## Defect formation energy and maximum shift of a host atom computed for point defects in crystals that contain silicon

The defect formation energy and maximum shift of a host atom of 13 point defects in crystals that contain silicon are given in the table. All of them were obtained from calculations with PBEsol in VASP 6.6.1.

| crystal | crystal structure | defect | defect formation energy (eV) | max. shift of a host atom (Å) |
|---|---|---|---|---|
| Ni3Si | Cu3Au type | Si vacancy, cell of 31 atoms | 4.084 | 0.00 |
| Si5GeC6 | P3m1 | C vacancy (site 1 of 6), cell of 47 atoms | 2.300 | 0.07 |
| ZrSiTe | P4/nmm | Si vacancy, cell of 23 atoms | 2.544 | 0.08 |
| WSiC2 | R3m | W vacancy, cell of 27 atoms | 2.934 | 0.13 |
| Si2Ge4SnPb | I-4 | Si interstitial, cell of 33 atoms | 2.551 | 0.16 |
| Hf4Ni4Si3Pb | P-43m | Hf vacancy (site 1 of 2), cell of 23 atoms | 5.183 | 0.17 |
| Si3GeO8 | P2/m | Si vacancy (site 1 of 2), cell of 47 atoms | 14.341 | 0.17 |
| Si2GeSnC4 | Pm | C vacancy (next to 1 Ge, 1 Si and 2 Sn), cell of 31 atoms | 0.951 | 0.23 |
| Si2Sn | I4/mmm | Sn-on-Si antisite, cell of 27 atoms | 0.491 | 0.27 |
| Si4GeC | P3m1 | Si vacancy (site 2 of 4), cell of 23 atoms | 3.047 | 0.28 |
| SiGeSn2O8 | Cmmm | H interstitial, cell of 25 atoms | 0.986 | 0.31 |
| ScInSi2O7 | C2 | In interstitial, cell of 34 atoms | 4.331 | 0.72 |
| Si | Ia-3 | Si vacancy, cell of 31 atoms | 1.741 | 1.13 |

In this table the defect formation energy and the maximum shift of a host atom show no clear relation to each other. Of the crystals in the table, the Si vacancy in Si3GeO8 has the highest defect formation energy (14.341 eV) and the Sn-on-Si antisite in Si2Sn the lowest defect formation energy (0.491 eV). The 3 crystals that contain oxygen have a mean defect formation energy of 6.553 eV, the others one of 2.583 eV.